In the table, 10 tungsten-doped crystals are given with their distance to the site's neighbours, change in volume per atom and density of states near the Fermi level, which were obtained from r2SCAN+SOC calculations in the unnamed plane-wave code.

| crystal | crystal structure | defect | mean distance to neighbours (Å) | change in volume (%) | DOS within 0.4 eV of the Fermi level (states/eV per atom) |
|---|---|---|---|---|---|
| ReB2 | P6_3/mmc | W-doped, cell of 24 atoms | 2.264 | 0.6 | 0.223 |
| VIr3 | Cu3Au type | W-doped, cell of 32 atoms | 2.711 | 0.6 | 0.616 |
| Nb4O5 | P4_2/nmc | W-doped, cell of 36 atoms | 2.113 | −0.5 | 0.261 |
| Sc7P3 | P6_3mc | W-doped, cell of 40 atoms | 2.619 | −1.7 | 0.795 |
| BaSi2 | CdI2 type | W-doped, cell of 27 atoms | 2.694 | −2.6 | 0.443 |
| VIr | P4/mmm | W-doped, cell of 32 atoms | 2.704 | 0.6 | 1.001 |
| NbC | rock salt | W-doped, cell of 32 atoms | 2.214 | −0.6 | 0.357 |
| Pd | fcc | W-doped, cell of 27 atoms | 2.715 | −0.1 | 1.346 |
| ZrB2 | P6/mmm | W-doped, cell of 24 atoms | 2.500 | −2.4 | 0.167 |
| VB2 | P6/mmm | W-doped, cell of 24 atoms | 2.330 | 1.8 | 0.371 |

In general, the distance to the site's neighbours is larger where the density of states near the Fermi level is higher. An exception is found for W-doped NbC and W-doped ZrB2: the density of states near the Fermi level of W-doped NbC is higher (0.357 states/eV per atom against 0.167 states/eV per atom), yet its distance to the site's neighbours is smaller (2.214 Å against 2.500 Å). For W-doped Pd, a distance to the site's neighbours of 2.715 Å is calculated, which is the largest in the table. The smallest distance to the site's neighbours is that of W-doped Nb4O5, 2.113 Å.